**Band gap, ionisation energy, mean nearest-neighbour distance and surface energy of films that contain tellurium**

The table below gives the band gap, ionisation energy, mean nearest-neighbour distance and surface energy of 9 films that contain tellurium. All values come from LDA calculations carried out in GPAW 26.7.0.

| crystal | crystal structure | film | band gap (eV) | ionisation energy (eV) | mean nearest-neighbour distance (Å) | surface energy (J/m²) |
|---|---|---|---|---|---|---|
| Ge5Te4S(010) | Cm | 4.1 Å | 0.470 | 4.72 | 2.6298 | 0.4 |
| Bi3SbTe5Se(010) | Cm | 8.6 Å | 0.299 | 4.81 | 2.8172 | 0.5 |
| InTlTe2(101) | I4/mcm | 8.1 Å | 0.692 | 4.91 | 2.8568 | 0.5 |
| ZnHg4Te5(100) | Imm2 | 9.0 Å | 0.786 | 5.07 | 2.6667 | 0.3 |
| Bi3SbTe4S2(010) | Cm | 6.3 Å | 0.576 | 5.12 | 2.7304 | 0.5 |
| GaAuTe2(11-20) | P3m1 | 8.8 Å | 0.752 | 5.24 | 2.6112 | 0.2 |
| ZnTe(110) | zinc blende | 12.7 Å | 1.690 | 5.26 | 2.5574 | 0.4 |
| CdHgTeS(11-20) | P3m1 | 4.3 Å | 1.805 | 5.72 | 2.4901 | 0.2 |
| Cs2TeCl6(111) | Fm-3m | 11.6 Å | 2.428 | 6.11 | 2.7409 | 0.1 |

Cs2TeCl6(111) shows the largest band gap in the table (2.428 eV), while Bi3SbTe5Se(010) shows the smallest (0.299 eV). A larger band gap tends to go with a higher ionisation energy in this table. Compare Ge5Te4S(010) with Bi3SbTe5Se(010). The band gap of Ge5Te4S(010) is larger (0.470 eV against 0.299 eV), while its ionisation energy is lower (4.72 eV against 4.81 eV).